Below you will find 11 point defects in crystals that contain aluminium, each with its change in volume per atom and distance to the site's neighbours as calculated in VASP with PBE+D3(BJ).

| crystal | crystal structure | defect | change in volume (%) | mean distance to neighbours (Å) |
|---|---|---|---|---|
| Al2Te3 | R3 | 25% Mg | −0.35 | 2.8359 |
| Zr2AlAsTe2 | P-4m2 | 25% Ge | −0.05 | 2.7820 |
| Al3Ga5Se8 | P3m1 | Sn-doped, cell of 48 atoms | 0.45 | 2.7017 |
| AlGa4In3Se8 | P3m1 | 25% Hg | 0.82 | 2.6842 |
| Al2Se2BrCl | Pmm2 | 25% Sb, −1.2% biaxial strain in the (001) plane | 3.21 | 2.6832 |
| Al4Se3S | P3m1 | 25% Sn | 1.11 | 2.6626 |
| Al2GaB3P3N3 | P-62m | Pb-doped, cell of 36 atoms | 1.03 | 2.1028 |
| ZnAl2SiO6 | P-3m1 | Nb-doped, cell of 40 atoms | 1.75 | 2.0894 |
| AlBPN | P-6m2 | 11.1% Sn | −0.29 | 2.0108 |
| Al2SeS | P-6m2 | C-doped, cell of 32 atoms | −2.96 | 1.9995 |
| Al2PN | R3m | Ge-doped, cell of 28 atoms | −0.41 | 1.9722 |

There is no clear pattern linking the change in volume per atom to the distance to the site's neighbours in these data. Of the crystals in the table, Al2Te3 with 25% Mg has the largest distance to the site's neighbours (2.8359 Å) and Ge-doped Al2PN the smallest distance to the site's neighbours (1.9722 Å). Among the 3 crystals that contain phosphorus, the distance to the site's neighbours averages 2.0286 Å, while the other crystals average 2.5548 Å.